Table of defect formation energy and maximum shift of a host atom for point defects in crystals that contain tantalum

The following table gives calculated values of defect formation energy and maximum shift of a host atom for 8 point defects in crystals that contain tantalum. All calculations used MACE-MPA-0 and were run in MACE 0.3.16.

```
crystal     crystal structure                                                             defect  defect formation energy (eV)  max. shift of a host atom (Å)
YTaO4                    P2/c                                  Ta interstitial, cell of 25 atoms                         5.376                            0.4
Li2TaNbS6                  R3                         Li vacancy (site 1 of 2), cell of 29 atoms                         2.533                            0.1
TaCo2Rh                P4/mmm                                       Co vacancy, cell of 31 atoms                         1.950                            0.0
TaNbN2                   Imm2                                       Nb vacancy, cell of 35 atoms                         1.721                            0.1
Ta2O5                    C2/c                          O vacancy (site 2 of 3), cell of 27 atoms                         0.866                            0.2
Ta2Nb2C3                  R3m                          C vacancy (site 3 of 3), cell of 27 atoms                         0.470                            0.1
TiTaAl3Co3              P-4m2  Ti-on-Al antisite (next to 4 Al, 4 Co and 4 Ta), cell of 32 atoms                         0.456                            0.1
TaCuO3                   Cmcm                                       Cu vacancy, cell of 29 atoms                        -0.480                            0.5
```

Reading down the maximum shift of a host atom column, the largest value is that of the Cu vacancy in TaCuO3, 0.5 Å, and the smallest value is that of the Co vacancy in TaCo2Rh, 0.0 Å. Within this set, the defect formation energy does not follow the maximum shift of a host atom in any clear way. Only neutral defects are considered, and the reference for exchanged atoms is the pure elements.